Each row gives the calculated minimum direct gap, density, formation energy and volume per atom for one of 7 crystals that contain barium. The calculations used MS-B86bl, run in VASP 6.6.1.

```
crystal            minimum direct gap (eV)  density (g/cm³)  formation energy (eV/atom)  volume per atom (Å³)
BaBr2 (fluorite)                       5.4              4.1                       -2.32                 40.33
Ba3SeS2 (P-3m1)                        2.7              4.4                       -2.16                 35.01
BaSrO2 (P4/mmm)                        2.6              5.4                       -2.51                 19.89
Ba2ZrTiO6 (Fm-3m)                      2.7              6.0                       -3.14                 14.00
Ba2HfTiO6 (Fm-3m)                      2.7              7.2                       -3.17                 13.79
Ba2TiSnO6 (Fm-3m)                      3.0              6.5                       -2.59                 13.72
BaTiO3 (R3m)                           2.9              5.9                       -3.05                 13.22
```

BaBr2 shows the largest minimum direct gap of the set, 5.4 eV, and BaSrO2 the smallest, 2.6 eV. Knowing the minimum direct gap of a crystal in this table says little about its density.